## Results for crystals that contain nitrogen: transverse speed of sound, maximum zone-centre phonon frequency without LO shift and Poisson's ratio

Below are calculated values for 11 crystals that contain nitrogen. The table gives the transverse speed of sound, maximum zone-centre phonon frequency without LO shift and Poisson's ratio, computed with SevenNet-l3i5 in SevenNet.

| crystal | transverse speed of sound (km/s) | max. phonon at Γ, no LO shift (cm⁻¹) | Poisson's ratio |
|---|---|---|---|
| MoN (WC type) | 3.4 | 367.22 | 0.3646 |
| AlIn5As4N2 (Pmm2) | 1.9 | 429.32 | 0.3388 |
| Zr2HfCrN4 (R3m) | 2.9 | 489.46 | 0.3396 |
| HfWMo2N4 (C2/m) | 2.9 | 534.19 | 0.3196 |
| HfMoN2 (C2/m) | 2.5 | 538.95 | 0.3280 |
| GaIn5N6 (R3) | 2.9 | 568.22 | 0.3163 |
| Hf3Ti5N8 (P-4m2) | 3.9 | 575.77 | 0.2865 |
| Ti3MoN2 (Imm2) | 3.8 | 597.54 | 0.3107 |
| Ti2Ta3NbN6 (P-6m2) | 3.4 | 615.43 | 0.3094 |
| YAlGa4N6 (Cm) | 3.6 | 665.51 | 0.3022 |
| TiCrN2 (Pmm2) | 4.9 | 668.93 | 0.3025 |

The maximum zone-centre phonon frequency without LO shift ranges from 367.22 cm⁻¹ for MoN to 668.93 cm⁻¹ for TiCrN2. In general, a higher Poisson's ratio goes with a lower maximum zone-centre phonon frequency without LO shift. Ti2Ta3NbN6 and Hf3Ti5N8 go against this. Ti2Ta3NbN6 has a higher Poisson's ratio (0.3094 against 0.2865), yet its maximum zone-centre phonon frequency without LO shift is higher (615.43 cm⁻¹ against 575.77 cm⁻¹).